Calculated values of defect formation energy and outward shift of the neighbours for 10 point defects in crystals that contain germanium are collected in the table. The calculations used PBEsol in Quantum ESPRESSO.

\begin{tabular}{lrrrr}
\hline
crystal & crystal structure & defect & defect formation energy (eV) & mean outward shift of neighbours (Å) \\
\hline
Si2GeSn & P-4m2 & Ge vacancy, cell of 31 atoms & 3.10 & -0.52 \\
Ge5Sn & P3m1 & Ge vacancy (site 3 of 5), cell of 23 atoms & 2.23 & -0.46 \\
Ge3N4 & P6\_3/m & N vacancy (site 1 of 2), cell of 27 atoms & 2.59 & -0.11 \\
V6HgGe & Pm-3 & Ge-on-Hg antisite, cell of 32 atoms & -2.48 & -0.07 \\
Si5GeN8 & Pm & N vacancy (site 5 of 8), cell of 27 atoms & 5.61 & -0.05 \\
Si2Ge3Sn & Cm & Si-on-Ge antisite (next to 1 Ge, 1 Si and 2 Sn), cell of 36 atoms & 0.08 & -0.04 \\
Li2AuGe & F-43m & Au-on-Li antisite (next to 4 Ge and 4 Li), cell of 32 atoms & 0.97 & 0.00 \\
Si5Ge9 & R3m & Ge-on-Si antisite (site 2 of 5), cell of 42 atoms & 0.03 & 0.04 \\
Si3Ge3N8 & R-3m & Ge-on-Si antisite (4-fold site), cell of 28 atoms & 2.00 & 0.07 \\
GeSn3O8 & Pmmm & Sn vacancy (site 1 of 3), cell of 23 atoms & 11.69 & 0.11 \\
\hline
\end{tabular}

Across the table, the defect formation energy and the outward shift of the neighbours vary without a clear connection. Of the crystals in the table, the Sn vacancy in GeSn3O8 has the largest outward shift of the neighbours, 0.11 Å, and the Ge vacancy in Si2GeSn the smallest outward shift of the neighbours, -0.52 Å. The 4 crystals that contain tin have a mean outward shift of the neighbours of -0.23 Å, the others one of -0.02 Å. Defect energies are given for neutral defects, with atoms exchanged with the pure elements.